I calculated the surface energy, minimum direct gap and ionisation energy for 14 films with (010) faces with PBEsol, using GPAW, and list the results below.

```
crystal           crystal structure   film  surface energy (J/m²)  minimum direct gap (eV)  ionisation energy (eV)
SiGeO4(010)                  P2_1/c  4.3 Å                   1.12                     3.22                    8.68
AlInO3(010)                      Cc  6.1 Å                   1.28                     2.12                    6.51
Ga3InAs4(010)                    Cm  6.1 Å                   0.59                     0.85                    5.30
HfO2(010)                    P2_1/c  5.2 Å                   2.69                     2.00                    3.89
Na2SO4(010)                    Fddd  7.3 Å                   0.45                     4.31                    6.34
Ga3InSbAs3(010)                  Cm  6.2 Å                   0.60                     0.47                    4.95
InCdAgSe3(010)                   Cm  6.4 Å                   0.36                     1.09                    5.43
Zn3HgS4(010)                     Cm  5.8 Å                   0.41                     2.15                    6.07
Na2ZnSnO4(010)                 C2/m  4.7 Å                   1.38                     0.32                    4.16
Ga2SeS2(010)                     Cc  9.8 Å                   0.43                     1.53                    6.03
Sc2Sb2Te5Se(010)                 Cm  8.0 Å                   0.56                     0.32                    4.88
LiGaS2(010)                  Pna2_1  7.9 Å                   0.53                     2.90                    6.38
SnSiO4(010)                  P2_1/c  6.8 Å                   1.16                     2.04                    7.91
GaIn3As4(010)                    Cm  8.5 Å                   0.55                     0.93                    4.95
```

The ionisation energy ranges from 3.89 eV for HfO2(010) to 8.68 eV for SiGeO4(010). I see a general tendency for ionisation energy and minimum direct gap to increase together. Ga3InAs4(010) and HfO2(010) go against this: Ga3InAs4(010) has the higher ionisation energy of the two (5.30 eV against 3.89 eV), yet its minimum direct gap is smaller (0.85 eV against 2.00 eV).